Crystals of space group Pmma that contain nitrogen and their computed density, lattice parameter b and lattice parameter a

For 9 crystals of space group Pmma that contain nitrogen I ran PBE calculations in VASP. The table shows the resulting density, lattice parameter b and lattice parameter a. The average atomic mass is fixed by the formula, so it doesn't depend on the calculations.

```
crystal,mean atomic mass (u),density (g/cm³),b (Å),a (Å)
LaZrNO2,55.2,6.264,4.002,6.025
LaHfNO2,72.7,8.464,3.992,5.966
WMoN2,77.0,12.572,2.860,5.744
LaTiNO2,46.6,6.186,3.865,5.651
VWN2,65.7,11.457,2.815,5.574
LaGeNO2,51.5,7.253,3.849,5.534
ZrHfN2,74.4,10.380,3.171,5.470
TaNbCN,75.0,11.364,3.052,5.462
NbVN2,43.0,7.313,2.899,5.378
```

I get the largest lattice parameter b for LaZrNO2, 4.002 Å, and the smallest lattice parameter b for VWN2, 2.815 Å. As a rough trend, the entries with a higher density have a smaller lattice parameter b. I'd point to LaHfNO2 and LaGeNO2 as one exception. The density is 8.464 g/cm³ for LaHfNO2 and 7.253 g/cm³ for LaGeNO2, while the lattice parameter b is 3.992 Å for LaHfNO2 and 3.849 Å for LaGeNO2, so the lattice parameter b of LaHfNO2 is larger despite its higher density. A further case is ZrHfN2 against NbVN2. Although ZrHfN2 has the higher density (10.380 g/cm³ vs. 7.313 g/cm³), the lattice parameter b of ZrHfN2 is larger than that of NbVN2, 3.171 Å vs. 2.899 Å. If you follow one element down its group, LaTiNO2 3.865 Å, LaZrNO2 4.002 Å, LaHfNO2 3.992 Å, the lattice parameter b neither rises nor falls consistently. LaGeNO2 and NbVN2 are a good example that a similar density doesn't mean a similar lattice parameter b. The density values are 7.253 g/cm³ and 7.313 g/cm³, the lattice parameter b values 3.849 Å and 2.899 Å. Taking only the 4 crystals that contain lanthanum, the average lattice parameter b is 3.927 Å. The remaining crystals average 2.959 Å.

Because PBE usually overestimates volumes slightly, the densities here are likely a little low. I should add that a calculation like this does not show whether all of these crystals can be made, and some exist only on paper.